# Band gaps computed for a set of crystals of space group R-3

Below are calculated band gaps for 12 crystals of space group R-3. The method throughout is LAK, and the code is VASP 6.6.1. Keep in mind that the geometries were taken from a PBEsol relaxation done beforehand. The mean atomic mass column is taken from the formula, not from any of the runs.

```
crystal     mean atomic mass (u)  band gap (eV)
Pd4PtRuBi6                164.64          0.000
La2PtSnO6                  68.76          0.000
AlRuBi2O6                  64.20          0.000
Y2PtSnO6                   58.76          0.000
La4Zr3O12                  53.75          4.659
Ru3WO8                     51.25          0.000
ZrCdO3                     50.33          3.992
Li2TaVO6                   34.18          1.887
Li2NbSbO6                  32.45          3.522
SrSnB2O6                   32.39          4.771
CaSnB2O6                   27.64          4.886
MgSnB2O6                   26.06          4.877
```

- There is a rough trend in the table: a higher mean atomic mass mostly comes with a smaller band gap.
- Take La4Zr3O12 (mean atomic mass 53.75 u, band gap 4.659 eV) and Li2TaVO6 (mean atomic mass 34.18 u, band gap 1.887 eV). The first has the higher mean atomic mass, but its band gap is larger, which goes against the trend.
- The 3 crystals that contain boron have a mean band gap of 4.845 eV. The others average 1.562 eV.
- Although Ru3WO8 and ZrCdO3 are close in mean atomic mass (51.25 u and 50.33 u), they are well apart in band gap (0.000 eV and 3.992 eV).
- Do not expect a clean trend down the group here: in MgSnB2O6 4.877 eV, CaSnB2O6 4.886 eV, SrSnB2O6 4.771 eV the band gap neither rises nor falls throughout.